### A comparison of Fermi velocity and lattice parameter c across crystals of space group I4/mmm

The table below lists the Fermi velocity and lattice parameter c of 7 crystals of space group I4/mmm, all calculated with PW91 in GPAW.

<table>
<tr><th>crystal</th><th>mean Fermi velocity (×10⁵ m/s)</th><th>c (Å)</th></tr>
<tr><td>VNi3</td><td>2.62</td><td>7.22</td></tr>
<tr><td>NbNi3</td><td>3.91</td><td>7.49</td></tr>
<tr><td>VAl3</td><td>2.11</td><td>8.32</td></tr>
<tr><td>TaAl3</td><td>3.36</td><td>8.58</td></tr>
<tr><td>Li3In</td><td>6.86</td><td>8.59</td></tr>
<tr><td>TiAl3</td><td>4.53</td><td>8.62</td></tr>
<tr><td>Si2Sn</td><td>11.68</td><td>10.41</td></tr>
</table>

In most cases a higher Fermi velocity goes with a larger lattice parameter c. VNi3 and VAl3 are a case where the tendency fails, since VNi3 has the higher Fermi velocity (2.62 ×10⁵ m/s compared with 2.11 ×10⁵ m/s) but a lattice parameter c that is smaller (7.22 Å compared with 8.32 Å).